**Calculated band gaps for crystals that contain selenium**

We calculate the band gaps of 8 crystals that contain selenium with PBE+rVV10L, running VASP, and collect the results in this table. All structures use geometries that r2SCAN+D3(BJ) relaxed beforehand. The formula alone fixes the mean atomic mass, so this column is not a calculated result.

```
crystal     structure  mean atomic mass (u)  band gap (eV)
WMo3Se2S6        Pmm2                    68          0.843
WMoSe4           Pmma                    99          0.856
TiWSe4           Pmma                    91          0.000
WMoSe2S2           Pm                    84          0.902
Hf2SnSe4S2         Cm                    95          0.442
In2Se3           R-3m                    93          0.000
Sn3Se4S2           Cm                    82          0.717
NbMo2Se3S3       P3m1                    69          0.000
```

Nearly equal mean atomic masses (68 u for WMo3Se2S6, 69 u for NbMo2Se3S3) go with clearly different band gaps (0.843 eV and 0.000 eV). The mean atomic mass and the band gap show no clear relation in this table.